Table of density and volume per atom, crystals that contain molybdenum

The table lists 8 crystals that contain molybdenum with their density and volume per atom, calculated with PET-MAD-S 1.6 in UPET. Unlike the other columns, the mean atomic mass is fixed by the formula. Calculations of this kind do not show whether all of these crystals can be made. Some of them exist only on paper.

```
crystal            mean atomic mass (u)  density (g/cm³)  volume per atom (Å³)
NaMo6Se8 (R-3)                    82.03             6.36                  21.4
NbMoS4 (Pmn2_1)                   52.85             4.68                  18.8
InMo (CsCl type)                 105.38             9.72                  18.0
TaW2Mo2 (Cm)                     148.11            15.17                  16.2
MoSnO4F2 (Pmmm)                   39.58             4.34                  15.1
ZnCdMo2O8 (P2)                    41.47             5.89                  11.7
HfTaMoC3 (C2/c)                   81.90            12.18                  11.2
ZrHfMo4N6 (P-3m1)                 61.46             9.55                  10.7
```

The density and the mean atomic mass tend to increase together. Against the tendency, the mean atomic mass of ZnCdMo2O8 is lower than that of NbMoS4 (41.47 u against 52.85 u), although ZnCdMo2O8 has the higher density (5.89 g/cm³ against 4.68 g/cm³). NbMoS4 is less dense than ZnCdMo2O8 even though its atoms are heavier. The reason is the larger volume per atom of NbMoS4, 18.8 Å³, compared with 11.7 Å³ for ZnCdMo2O8. Density is mean atomic mass over volume per atom. The density ranges from 4.34 g/cm³ for MoSnO4F2 to 15.17 g/cm³ for TaW2Mo2. Similar density, different mean atomic mass: InMo has 9.72 g/cm³ and 105.38 u, ZrHfMo4N6 has 9.55 g/cm³ and 61.46 u.